This table lists outward shift of the neighbours, maximum shift of a host atom and defect formation energy for 13 chlorine vacancies. All values were calculated with MACE-MPA-0 in MACE 0.3.16.

\begin{tabular}{lrrrrr}
\hline
crystal & crystal structure & defect & mean outward shift of neighbours (Å) & max. shift of a host atom (Å) & defect formation energy (eV) \\
\hline
SrCl2 & fluorite & Cl vacancy, cell of 23 atoms & 0.098 & 0.154 & -0.7 \\
CsCl & rock salt & Cl vacancy, cell of 31 atoms & 0.105 & 0.105 & -0.2 \\
AlCl3 & – & Cl vacancy, sheet, cell of 31 atoms & 0.313 & 0.328 & 0.4 \\
CsRbCl2O6 & R3m & Cl vacancy (site 2 of 2), cell of 29 atoms & -0.507 & 1.648 & 1.5 \\
LiAgCl2 & P3m1 & Cl vacancy (next to 3 Ag and 1 Li), cell of 35 atoms & -0.419 & 0.780 & 2.2 \\
K3Mn2Cl7 & I4/mmm & Cl vacancy (site 3 of 3), cell of 23 atoms & 0.276 & 0.276 & 2.4 \\
ThCl4 & I4\_1/amd & Cl vacancy, cell of 29 atoms & -0.287 & 1.546 & 2.6 \\
Mg2CdPI2Cl & P4/mmm & Cl vacancy, cell of 27 atoms & 0.369 & 0.369 & 2.6 \\
Li6MgCl8 & Fm-3m & Cl vacancy (5-fold site), cell of 29 atoms & 0.216 & 0.261 & 3.3 \\
Na4BrCl3 & Immm & Cl vacancy (site 1 of 2), −0.75\% biaxial strain in the (100) plane, cell of 31 atoms & 0.119 & 0.139 & 3.7 \\
BaCl2 & Pnma & Cl vacancy (3-fold site), cell of 23 atoms & 0.193 & 0.257 & 3.7 \\
Mg2PCl & P3m1 & Cl vacancy, cell of 35 atoms & 0.089 & 0.105 & 3.8 \\
Ca3AsCl3 & Pm-3m & Cl vacancy, cell of 27 atoms & 0.134 & 0.134 & 4.4 \\
\hline
\end{tabular}

No clear trend links defect formation energy and outward shift of the neighbours in these data. The outward shift of the neighbours ranges from -0.507 Å for the Cl vacancy in CsRbCl2O6 to 0.369 Å for the Cl vacancy in Mg2CdPI2Cl.